# Crystals of space group P6_3/mmc: mean nearest-neighbour distance, elastic constant C44, elastic constant C11 and elastic constant C13

For 17 crystals of space group P6_3/mmc, the mean nearest-neighbour distance, elastic constant C44, elastic constant C11 and elastic constant C13 were computed at the SevenNet-0 level with SevenNet. The results are collected in the table.

| crystal | mean nearest-neighbour distance (Å) | C44 (GPa) | C11 (GPa) | C13 (GPa) |
|---|---|---|---|---|
| Mg4ScAlO7 | 1.9675 | 51.02 | 215.6 | 81.84 |
| Hf6In5 | 2.9937 | 28.47 | 123.1 | 81.99 |
| Sr3BPO3 | 2.0688 | 28.09 | 112.1 | 30.22 |
| Zn4AlInO7 | 1.9808 | 42.08 | 208.2 | 105.95 |
| Zn2Ga2O5 | 1.9731 | 45.80 | 215.8 | 100.90 |
| AlInSe3 | 2.5765 | 19.32 | 58.6 | 43.48 |
| InTlS2 | 2.8142 | 14.17 | 65.6 | 27.55 |
| Na2Te | 3.1961 | 9.55 | 25.4 | 9.94 |
| ZrW3C2 | 2.2975 | 54.92 | 234.6 | 205.24 |
| Zr2TlC | 2.5428 | 34.84 | 163.4 | 78.27 |
| MoB2 | 1.9429 | 96.51 | 470.7 | 217.23 |
| CuInS2 | 2.2696 | 3.78 | 62.7 | 42.46 |
| AlInTe3 | 2.8140 | 8.61 | 46.5 | 30.10 |
| MnNi2Sb | 2.5284 | 4.24 | 149.8 | 95.68 |
| BaCuO3 | 2.1255 | 5.73 | 143.0 | 41.07 |
| Hf2GaC | 2.4486 | 48.35 | 195.5 | 96.00 |
| LiTaSe2 | 2.6505 | 16.82 | 117.0 | 27.60 |

Among the crystals listed, Na2Te has the largest mean nearest-neighbour distance, at 3.1961 Å, and MoB2 the smallest, at 1.9429 Å. The mean nearest-neighbour distance is mostly smaller where the elastic constant C11 is higher. Against this trend, the mean nearest-neighbour distance of Zr2TlC (2.5428 Å) is larger than that of Sr3BPO3 (2.0688 Å), even though the elastic constant C11 of Zr2TlC (163.4 GPa) is higher than that of Sr3BPO3 (112.1 GPa). Also inconsistent with the tendency are the values for Hf6In5 and AlInSe3. The mean nearest-neighbour distance of Hf6In5 is larger (2.9937 Å against 2.5765 Å), even though Hf6In5 has the higher elastic constant C11 (123.1 GPa against 58.6 GPa).